Crystals of space group P4/mbm: density and volume per atom

The values of density and volume per atom shown here for 11 crystals of space group P4/mbm were obtained from calculations with PBE, run in VASP. The mean atomic mass depends only on the formula of a crystal and is therefore not part of the calculated results.

| crystal | mean atomic mass (u) | density (g/cm³) | volume per atom (Å³) |
|---|---|---|---|
| PtMo2Te2 | 128.44 | 11 | 19.49 |
| Cd3O | 88.31 | 8 | 18.33 |
| Sb2Se3 | 96.09 | 6 | 24.76 |
| Ba3O2 | 88.80 | 5 | 31.39 |
| Mg2SiN2 | 20.94 | 3 | 10.28 |
| KBeCl3 | 30.89 | 2 | 20.57 |
| LiP2 | 22.96 | 2 | 17.20 |
| K3C2 | 28.26 | 2 | 29.69 |
| Na4AlO | 22.49 | 2 | 24.26 |
| Ca | 40.08 | 1 | 49.95 |
| AlH3 | 7.50 | 1 | 9.52 |

As a rule, though not without exceptions, the density is higher for crystals whose mean atomic mass is higher. A departure from this pattern is seen for Ca and Mg2SiN2. Their mean atomic masses are 40.08 u and 20.94 u, so Ca has the higher mean atomic mass, but the densities are 1 g/cm³ and 3 g/cm³, so the density of Ca is lower. The lower density of Ca compared with Mg2SiN2 comes entirely from the space its atoms occupy. Its volume per atom is 49.95 Å³, while that of Mg2SiN2 is 10.28 Å³, and this difference is large enough to offset the heavier atoms of Ca.